# The maximum atomic spin moments of crystals that contain sulfur

With PBEsol in SIESTA 5.4.2, the maximum atomic spin moments were calculated for 8 crystals that contain sulfur. The results are listed in the table. The mean atomic mass is fixed by the formula. It is not obtained from the calculations.

\begin{tabular}{lrr}
\hline
crystal & mean atomic mass (u) & max. spin moment of an atom (μB) \\
\hline
Mn4SeS3 (P3m1) & 49.36 & 4.513 \\
Ba4Co2Cu4SeS3O4 (Amm2) & 64.47 & 1.788 \\
Ba2SrRuS6 (R-3) & 65.57 & 1.050 \\
Co2NiSn2S2 (C2/m) & 68.30 & 0.229 \\
BaFe2S2O (Pmmn) & 54.86 & 3.360 \\
KTiS2 (R-3m) & 37.77 & 0.000 \\
ZnCr2S4 (spinel) & 42.52 & 2.825 \\
CoS2 (Pa-3) & 41.02 & 0.699 \\
\hline
\end{tabular}

For these crystals, the maximum atomic spin moment cannot be told from the mean atomic mass. No clear relation is found. Of all entries, the maximum atomic spin moment of Mn4SeS3 is largest (4.513 μB). That of KTiS2 is smallest (0.000 μB). Of these crystals, 3 contain cobalt. Their mean maximum atomic spin moment is 0.905 μB. For the others, it is 2.350 μB.